Ran 8 crystals of space group R-3m that contain oxygen in VASP with PBE. The table lists the resulting maximum atomic spin moment and density of states near the Fermi level. The mean atomic mass column comes from the formula, not from the calculations.

```
crystal  mean atomic mass (u)  max. spin moment of an atom (μB)  DOS within 0.2 eV of the Fermi level (states/eV per atom)
CuAuO2                  73.13                              0.53                                                        0.5
EuAgO2                  72.96                              6.05                                                        1.0
VAuO2                   69.98                              1.00                                                        0.5
FeAg2O2                 60.72                              1.28                                                        0.7
NiAgO2                  49.64                              0.72                                                        0.5
LiEuO2                  47.72                              6.03                                                        1.0
Co2SO                   41.48                              1.95                                                        1.8
MgCu4O5                 35.85                              0.40                                                        0.6
```

Sorting by density of states near the Fermi level roughly sorts by maximum atomic spin moment too. A higher density of states near the Fermi level mostly goes with a larger maximum atomic spin moment. One case that does not fit: MgCu4O5 against VAuO2. The density of states near the Fermi level of MgCu4O5 is higher (0.6 states/eV per atom against 0.5 states/eV per atom). Its maximum atomic spin moment is smaller (0.40 μB against 1.00 μB).